The table below gives elastic constant C11, band gap and bulk modulus for 8 crystals that contain silver, all calculated with r2SCAN using VASP.

```
crystal            C11 (GPa)  band gap (eV)  bulk modulus (GPa)
AgI (rock salt)        57.74           1.15                  39
InAgSe2 (I-42d)        62.34           0.37                  51
LaMg2Ag (Heusler)      68.75           0.00                  47
HfBeAg2S4 (I-42m)      86.39           2.19                  69
MgCdAg2 (Heusler)      90.00           0.00                  81
AgGaS2 (P-4m2)        112.94           1.12                  69
AlAgS2 (P3m1)         136.83           2.32                  85
InAgO2 (R-3m)         180.69           0.70                 127
```

Of all entries, InAgO2 has the highest bulk modulus, at 127 GPa, and AgI has the lowest, at 39 GPa. As a rule, the higher the elastic constant C11, the higher the bulk modulus, although the trend is not strict. One exception is LaMg2Ag: its elastic constant C11 is higher than that of InAgSe2 (68.75 GPa against 62.34 GPa), yet its bulk modulus is lower (47 GPa against 51 GPa).